For 16 crystals of space group R3m that contain sulfur, the formation energy and volume per atom were calculated with MACE-MPA-0. The calculations were run in MACE, and the results are collected in the table. Unlike the other columns, the mean atomic mass follows directly from the formula.

| crystal | mean atomic mass (u) | formation energy (eV/atom) | volume per atom (Å³) |
|---|---|---|---|
| LuTlSeS | 122.60 | −1.431 | 27.02 |
| Mg5Zn3S8 | 35.88 | −1.023 | 17.49 |
| ZrHf2GeS8 | 64.78 | −0.965 | 19.33 |
| Zn3CdSe2S2 | 66.33 | −0.716 | 23.43 |
| Zn5TeSe2S2 | 67.66 | −0.674 | 23.44 |
| RbK3SeS4 | 45.55 | −0.673 | 32.99 |
| GaAgSO | 56.41 | −0.643 | 14.75 |
| VTl3SeS3 | 104.90 | −0.603 | 27.92 |
| Zn2Cd2HgS5 | 71.65 | −0.578 | 23.95 |
| NiS | 45.38 | −0.357 | 13.94 |
| AgGaS2 | 60.43 | −0.351 | 19.59 |
| Tl3AsS3 | 112.03 | −0.319 | 28.73 |
| HgPbS2 | 117.98 | −0.255 | 28.48 |
| Hg5Te4S | 154.54 | −0.159 | 35.11 |
| CuPS2 | 39.66 | −0.015 | 19.19 |
| AgAuSeS | 103.97 | 0.107 | 24.97 |

The volume per atom of Hg5Te4S, 35.11 Å³, is the largest value in the table. At the other end, 13.94 Å³ is obtained for NiS. Crystals with a larger volume per atom tend to have a higher mean atomic mass as well.

An exception is found for RbK3SeS4 and Zn2Cd2HgS5: the volume per atom of RbK3SeS4 is larger (32.99 Å³ against 23.95 Å³), yet its mean atomic mass is lower (45.55 u against 71.65 u). Among the listed crystals, 3 contain mercury. Their mean volume per atom is 29.18 Å³, against 22.52 Å³ for the others.

Whether every one of these crystals can actually be made is not shown by such calculations, and some are known only on paper.